# Shear modulus, elastic constant C44 and elastic constant C12 across crystals that contain barium

Below you'll find shear modulus, elastic constant C44 and elastic constant C12 for 13 crystals that contain barium. These are calculated values (PET-OMAD-S, run in UPET).

| crystal | structure | shear modulus (GPa) | C44 (GPa) | C12 (GPa) |
|---|---|---|---|---|
| Ba2VInO6 | P4/mmm | 78.2 | 72.7 | 99.24 |
| Ba2InPO6 | P4/mmm | 74.6 | 70.0 | 95.62 |
| Ba2TaInO6 | P4/mmm | 82.4 | 71.4 | 90.50 |
| Ba2NbInO6 | P4/mmm | 80.4 | 70.8 | 88.66 |
| Ba2YTaO6 | Fm-3m | 79.2 | 62.8 | 68.07 |
| BaLaSi4 | P6/mmm | 29.1 | 50.5 | 59.48 |
| BaPb2As2 | P-3m1 | 10.1 | 20.7 | 46.49 |
| Ba3Sc2S6 | I4/mmm | 23.9 | 17.5 | 44.20 |
| BaSi2 | P4_132 | 33.3 | 38.6 | 33.35 |
| BaAlGa | P-6m2 | 22.2 | 21.7 | 24.32 |
| BaCl2 | fluorite | 8.8 | 6.8 | 23.30 |
| BaLaAl4 | P6/mmm | 25.0 | 28.7 | 18.80 |
| BaGa2 | P4/nmm | 14.7 | 13.3 | 14.57 |

Of all the crystals listed, Ba2VInO6 has the highest elastic constant C12 and BaGa2 the lowest elastic constant C12: 99.24 GPa and 14.57 GPa, respectively. Crystals with a higher elastic constant C12 mostly have a higher elastic constant C44 as well, though not in every case. One exception is Ba3Sc2S6 compared with BaLaAl4: the elastic constant C12 of Ba3Sc2S6 is higher (44.20 GPa against 18.80 GPa), but its elastic constant C44 is lower, at 17.5 GPa against 28.7 GPa. Going down the group in Ba2VInO6 99.24 GPa, Ba2NbInO6 88.66 GPa, Ba2TaInO6 90.50 GPa, the elastic constant C12 doesn't follow one direction all the way.